Listed are 8 crystals of space group P6_3/mmc together with their elastic constant C13, mean nearest-neighbour distance and bulk modulus. The numbers come from calculations with MACE-MPA-0+D3(BJ), run in MACE 0.3.16. The mean atomic mass column is derived from the formula and is not a computed property.

| crystal | C13 (GPa) | mean atomic mass (u) | mean nearest-neighbour distance (Å) | bulk modulus (GPa) |
|---|---|---|---|---|
| ScAlO3 | 141 | 24.0 | 1.9161 | 199 |
| NaAgCO3 | 26 | 31.8 | 1.6968 | 51 |
| InS | 11 | 73.4 | 2.5325 | 38 |
| InSe | 12 | 96.9 | 2.6596 | 30 |
| InTe | 11 | 121.2 | 2.8140 | 23 |
| RbNiCl3 | 10 | 50.1 | 2.6181 | 22 |
| RbZnCl3 | 8 | 51.4 | 2.6714 | 21 |
| Cs3AgO | 4 | 104.5 | 3.0379 | 12 |

The highest bulk modulus in the table belongs to ScAlO3, at 199 GPa. At the other end, Cs3AgO has the lowest bulk modulus, at 12 GPa. The bulk modulus mostly follows the elastic constant C13. Crystals whose elastic constant C13 is higher generally show a higher bulk modulus. There are exceptions, InSe among them. Its elastic constant C13 (12 GPa) is higher than that of InS (11 GPa), while its bulk modulus (30 GPa) is lower than that of InS (38 GPa). If you separate out the 3 crystals that contain oxygen, their mean bulk modulus comes to 87 GPa. The remaining crystals have a mean of 27 GPa.